Exercise: mean nearest-neighbour distance and maximum zone-centre phonon frequency without LO shift for a set of crystals of four elements

Consider the following 15 crystals of four elements. Their mean nearest-neighbour distance and maximum zone-centre phonon frequency without LO shift were calculated using GPAW at the PBEsol level, and the results are given in the table. Unlike the other columns, the mean atomic mass needs no calculation beyond the formula itself. We cannot tell from such calculations whether every crystal here can be made, and some are known only on paper.

```
crystal	structure	mean nearest-neighbour distance (Å)	mean atomic mass (u)	max. phonon at Γ, no LO shift (cm⁻¹)
ZnPb2Te2S	P-3m1	2.90	128	193
K2PtI3Br	Amm2	2.78	105	212
SrPbPBr	Pmm2	2.81	101	277
Ti3Ta3SiGe2	P-62m	2.58	96	498
AlGaCu2Te4	I-4	2.57	92	303
Ga3InSbAs3	Amm2	2.50	84	254
Zn4Te2SeS	P3m1	2.46	78	310
ZrHfSiC	P4/mmm	2.50	77	476
CuAsPI	Pmm2	2.50	74	300
MgCdSeS	P3m1	2.50	62	313
Ba2TaAlO6	Fm-3m	2.15	58	776
ZnAgPS4	I-4	2.16	47	528
HfTi2SnO8	P2	1.95	43	801
K2NaBiF6	P4/mmm	2.33	42	437
KAsCO	R3m	1.76	36	1747
```

Crystals with a larger mean nearest-neighbour distance tend, on the whole, to have a lower maximum zone-centre phonon frequency without LO shift. Compare Ti3Ta3SiGe2 with Zn4Te2SeS. The mean nearest-neighbour distance of Ti3Ta3SiGe2 is larger (2.58 Å against 2.46 Å), while its maximum zone-centre phonon frequency without LO shift is higher (498 cm⁻¹ against 310 cm⁻¹). If we group together the 3 crystals that contain oxygen, their maximum zone-centre phonon frequencies without LO shift average 1108 cm⁻¹. The other crystals average 342 cm⁻¹. The highest maximum zone-centre phonon frequency without LO shift in the table belongs to KAsCO, at 1747 cm⁻¹, and the lowest to ZnPb2Te2S, at 193 cm⁻¹.